We calculate the maximum zone-centre phonon frequency without LO shift, minimum optical phonon frequency and volume per atom of 11 crystals of space group Amm2 with SevenNet-l3i5, using SevenNet, and collect the results below.

| crystal | max. phonon at Γ, no LO shift (cm⁻¹) | min. optical phonon at Γ (cm⁻¹) | volume per atom (Å³) |
|---|---|---|---|
| TaNbSi4 | 397 | 88 | 15.225 |
| La3AlO6 | 552 | 80 | 14.874 |
| Y2V2AlSb | 324 | 76 | 22.018 |
| ZrHf2NbO8 | 661 | 63 | 11.392 |
| Mg14SiPb | 224 | 37 | 22.728 |
| Ta2MoCN2 | 666 | 28 | 11.499 |
| Zr2HfTaO8 | 598 | −34 | 11.374 |
| Au2PbSbP | 357 | −44 | 26.493 |
| ZrRuPb2O6 | 712 | −45 | 14.117 |
| Ba2SrTi3O9 | 748 | −45 | 13.141 |
| ZrSnPb2O6 | 673 | −65 | 14.708 |

Au2PbSbP tops the table in volume per atom with 26.493 Å³. Zr2HfTaO8 sits at the bottom with 11.374 Å³. The volume per atom and the maximum zone-centre phonon frequency without LO shift mostly move in opposite directions across the table. The trend fails for ZrRuPb2O6 against Zr2HfTaO8: ZrRuPb2O6 leads in volume per atom (14.117 Å³ against 11.374 Å³), but its maximum zone-centre phonon frequency without LO shift is higher (712 cm⁻¹ against 598 cm⁻¹). Ba2SrTi3O9 also breaks the pattern. It has the larger volume per atom (13.141 Å³ against 11.392 Å³ for ZrHf2NbO8), yet its maximum zone-centre phonon frequency without LO shift is higher (748 cm⁻¹ against 661 cm⁻¹). For the 6 crystals that contain oxygen, the volume per atom averages 13.268 Å³. The rest average 19.593 Å³.

Read negative entries in this phonon table as imaginary frequencies. Where one appears, the structure does not hold as a stable form.